**Calculated maximum shift of a host atom and density of states near the Fermi level of point defects in crystals that contain iron**

For 14 point defects in crystals that contain iron, the maximum shift of a host atom and density of states near the Fermi level were calculated with r2SCAN. The program used was the unnamed code. The table below shows the results.

```
crystal       crystal structure                                                             defect  max. shift of a host atom (Å)  DOS within 0.4 eV of the Fermi level (states/eV per atom)
Sr2Fe2Se2OF2             I4/mmm                                  Fe interstitial, cell of 37 atoms                           1.13                                                        0.2
Cr2FeS4                  spinel                                   S interstitial, cell of 29 atoms                           1.10                                                        0.2
Ba3FeBi2O9                P-3m1                                   O interstitial, cell of 31 atoms                           0.80                                                        0.1
CaFe2As2                 I4/mmm                                   C interstitial, cell of 26 atoms                           0.46                                                        0.5
Ba2NbFeO6                P4/mmm                                  Cu interstitial, cell of 31 atoms                           0.43                                                        0.2
FeNi4Pd2Pt                 P4mm                                       Pd vacancy, cell of 31 atoms                           0.13                                                        0.9
ZrFe4P2                P4_2/mnm                                       Fe vacancy, cell of 27 atoms                           0.13                                                        0.6
FeCo                     P2_1/m                                       Fe vacancy, cell of 31 atoms                           0.11                                                        0.5
Fe2NiPt                    Cmmm                                       Ni vacancy, cell of 31 atoms                           0.10                                                        0.6
GaFe3Co4                 P4/mmm                                Ga-on-Co antisite, cell of 32 atoms                           0.09                                                        0.3
LaFeSi                   P4/nmm                                       La vacancy, cell of 23 atoms                           0.05                                                        0.8
Zr2Fe                    I4/mcm                                   H interstitial, cell of 25 atoms                           0.04                                                        1.0
MnFe3                     P-6m2                       Fe vacancy (next to 12 Fe), cell of 35 atoms                           0.03                                                        1.2
FeCo8Ni3                  P-31m  Ni-on-Co antisite (next to 8 Co, 1 Fe and 3 Ni), cell of 36 atoms                           0.02                                                        0.8
```

As a rule of thumb for this table, the higher the density of states near the Fermi level, the smaller the maximum shift of a host atom. Not every pair of crystals follows it. Compare the Pd vacancy in FeNi4Pd2Pt and the Ga-on-Co antisite in GaFe3Co4. The Pd vacancy in FeNi4Pd2Pt has the higher density of states near the Fermi level, 0.9 states/eV per atom against 0.3 states/eV per atom. Its maximum shift of a host atom, however, is larger: 0.13 Å against 0.09 Å. The maximum shift of a host atom is largest for the Fe interstitial in Sr2Fe2Se2OF2, at 1.13 Å, and smallest for the Ni-on-Co antisite in FeCo8Ni3, at 0.02 Å.